We calculated the band gap, ionisation energy and electron affinity of 13 single layers. The method was PBE, and the runs were done in CP2K 2026.2.

| crystal | band gap (eV) | ionisation energy (eV) | electron affinity (eV) |
|---|---|---|---|
| TiCdCl6 | 2.01 | 7.91 | 5.90 |
| ZrSn2Se6 | 0.27 | 5.98 | 5.71 |
| CrPSe4 | 0.24 | 5.35 | 5.11 |
| ZrSe3 | 0.46 | 5.36 | 4.90 |
| TiO2 | 3.44 | 8.00 | 4.56 |
| GaIn2S3 | 1.83 | 6.36 | 4.52 |
| PbSb2Te4 | 0.77 | 5.20 | 4.43 |
| HfTe2 | 0.00 | 4.50 | 4.39 |
| LaBiS2O | 0.90 | 5.28 | 4.38 |
| Bi3SbTe6 | 0.84 | 5.15 | 4.32 |
| WMo3Se2S6 | 1.63 | 5.72 | 4.09 |
| AlBAs2 | 1.31 | 5.13 | 3.82 |
| Si5C3 | 1.43 | 4.87 | 3.44 |

TiCdCl6 has the largest electron affinity here, 5.90 eV. Si5C3 has the smallest, 3.44 eV. Now compare the ionisation energy with the electron affinity. Crystals whose ionisation energy is higher mostly have a larger electron affinity too. This is a tendency, not a strict rule. Compare WMo3Se2S6 with PbSb2Te4. The ionisation energy is 5.72 eV for WMo3Se2S6 and 5.20 eV for PbSb2Te4. The electron affinity is 4.09 eV for WMo3Se2S6 and 4.43 eV for PbSb2Te4. So here the trend breaks, since the electron affinity of WMo3Se2S6 is smaller. Here is another exception. TiO2 has the higher ionisation energy, 8.00 eV against 5.98 eV for ZrSn2Se6. Still, its electron affinity is smaller: 4.56 eV against 5.71 eV. Take TiCdCl6 and TiO2. The ionisation energy barely differs, 7.91 eV versus 8.00 eV. The electron affinity does differ, 5.90 eV versus 4.56 eV.